**Calculated mean nearest-neighbour distance and formation energy of crystals of two elements**

For 16 crystals of two elements, we calculated the mean nearest-neighbour distance and formation energy with optB88-vdW, using VASP, and the results are collected in the table below.

```
crystal	structure	mean nearest-neighbour distance (Å)	formation energy (eV/atom)
RuMo	Pmma	2.697	0.0373
MnAs	Pnma	2.359	-0.2389
AlSb	P4/nmm	2.995	0.1839
AlAu2	I4/mmm	2.759	-0.3224
NbMo2	I4/mmm	2.759	-0.1037
V3Mo5	Im-3m	2.677	-0.1159
HfN	zinc blende	2.123	-1.6714
Ta3Rh	Pm-3n	2.656	-0.3091
InAg5	P-62m	2.949	-0.0219
Al3Co2	P-3m1	2.424	-0.4972
Au5W3	Im-3m	2.818	0.7197
NbZn2	cubic Laves	2.661	-0.1376
WN	P6_3/mmc	2.183	-0.3725
W3Mo5	Im-3m	2.742	-0.0031
MoPb2	P6_222	2.991	0.7129
Au3Pt	P-6m2	2.874	0.0222
```

In general, the mean nearest-neighbour distance is larger where the formation energy is higher, although the trend is not strict. An exception is V3Mo5: its formation energy is higher than that of AlAu2 (-0.1159 eV/atom against -0.3224 eV/atom), yet its mean nearest-neighbour distance is smaller (2.677 Å against 2.759 Å). RuMo and InAg5 likewise do not follow the pattern: with a formation energy of 0.0373 eV/atom, RuMo lies above InAg5 at -0.0219 eV/atom, but the mean nearest-neighbour distance of RuMo, 2.697 Å, is smaller than the 2.949 Å found for InAg5. The highest formation energy in the table belongs to Au5W3 (0.7197 eV/atom), and the lowest belongs to HfN (-1.6714 eV/atom).